# Computed maximum zone-centre phonon frequency without LO shift and minimum optical phonon frequency of crystals of four elements

For 13 crystals of four elements, the maximum zone-centre phonon frequency without LO shift and minimum optical phonon frequency were computed at the PET-OMat-S level with UPET 0.3.1. The values are given in the table.

| crystal | max. phonon at Γ, no LO shift (cm⁻¹) | min. optical phonon at Γ (cm⁻¹) |
|---|---|---|
| Rb4CuBiBr3 (P-6m2) | 327.1 | -61.8 |
| Nb4V2C3N3 (P3m1) | 654.1 | 66.5 |
| HfVSiC (R3m) | 623.9 | 151.3 |
| GaIn2SbAs2 (I-4m2) | 217.7 | 41.3 |
| CoNiAsP (Pmm2) | 356.6 | -49.1 |
| La3V3Tl2C2 (P-4m2) | 583.1 | -63.2 |
| CoCu2AuP2 (Pmn2_1) | 380.2 | 31.3 |
| Cd3HgTe2Se2 (P3m1) | 174.5 | 21.2 |
| Sr2CdTeS6 (I4/m) | 239.7 | -150.4 |
| HfTi3Si3Ge (Pm) | 428.6 | 121.4 |
| KEuZn5Pd5 (Cmm2) | 247.4 | 48.0 |
| Ga2CuPt4Re (R-3m) | 228.2 | 37.7 |
| NiCuAuSn (F-43m) | 159.5 | 103.7 |

Within this set of crystals, the maximum zone-centre phonon frequency without LO shift showed no clear dependence on the minimum optical phonon frequency. The calculations placed Nb4V2C3N3 at the top of the range in maximum zone-centre phonon frequency without LO shift, with 654.1 cm⁻¹, and NiCuAuSn at the bottom, with 159.5 cm⁻¹. The mean maximum zone-centre phonon frequency without LO shift was 620.4 cm⁻¹ among the 3 crystals that contain vanadium and 275.9 cm⁻¹ among the others.

Phonon frequencies were tabulated with imaginary values shown as negative. A negative value was read as evidence that the structure was unstable in this form.